# Table of minimum optical phonon frequency, bulk modulus and lattice parameter a for crystals of space group Cmmm

The minimum optical phonon frequency, bulk modulus and lattice parameter a of 8 crystals of space group Cmmm are collected here. Each value is the result of a calculation with rigid-ion Morse in LAMMPS.

| crystal | min. optical phonon at Γ (cm⁻¹) | bulk modulus (GPa) | a (Å) |
|---|---|---|---|
| Zr2Sn3O10 | 85.7 | 231 | 6.78 |
| ZrSnO4 | 157.7 | 236 | 6.78 |
| ZrGeO4 | 137.5 | 275 | 6.44 |
| ZrSiO4 | −265.5 | 286 | 6.15 |
| Ba2SrZr3O9 | 72.2 | 181 | 5.92 |
| Ba3ZrSn2O9 | 95.3 | 162 | 5.86 |
| Ba2SrSn3O9 | 87.3 | 154 | 5.81 |
| Sr3ZrTi2O9 | 96.5 | 171 | 5.62 |

As a rule here, the bulk modulus is higher in crystals whose lattice parameter a is larger. Not every crystal fits. Zr2Sn3O10 has the larger lattice parameter a (6.78 Å, against 6.15 Å for ZrSiO4) but the lower bulk modulus (231 GPa, against 286 GPa). The bulk modulus is highest for ZrSiO4, at 286 GPa, and lowest for Ba2SrSn3O9, at 154 GPa. A negative frequency in this table stands for an imaginary one. It means the structure is not stable in this form.